Volume per atom and Fermi velocity computed for crystals that contain selenium

We calculate the volume per atom and Fermi velocity of 6 crystals that contain selenium with vdW-DF-cx in VASP, and the following table reports the results. We derive the mean atomic mass from the formula alone, not from the calculations.

```
crystal            volume per atom (Å³)  mean Fermi velocity (×10⁵ m/s)  mean atomic mass (u)
InSe (rock salt)                   24.9                            8.51                 96.90
GaInSe2 (P4/mmm)                   22.8                            8.18                 85.62
NbSe2 (R3m)                        21.5                            2.53                 83.62
PtSe2 (CdI2 type)                  20.0                            4.65                117.67
TiSeS (P3m1)                       19.7                            3.67                 52.97
Zn2SeS (R-3m)                      17.3                            4.00                 60.45
```

On the whole, the Fermi velocity grows with the mean atomic mass, although the trend admits exceptions. One exception concerns NbSe2 and TiSeS: NbSe2 has the higher mean atomic mass, 83.62 u compared with 52.97 u, but its Fermi velocity, 2.53 ×10⁵ m/s, is lower than the 3.67 ×10⁵ m/s of TiSeS. Among these crystals, InSe has the highest Fermi velocity, 8.51 ×10⁵ m/s, and NbSe2 the lowest, 2.53 ×10⁵ m/s.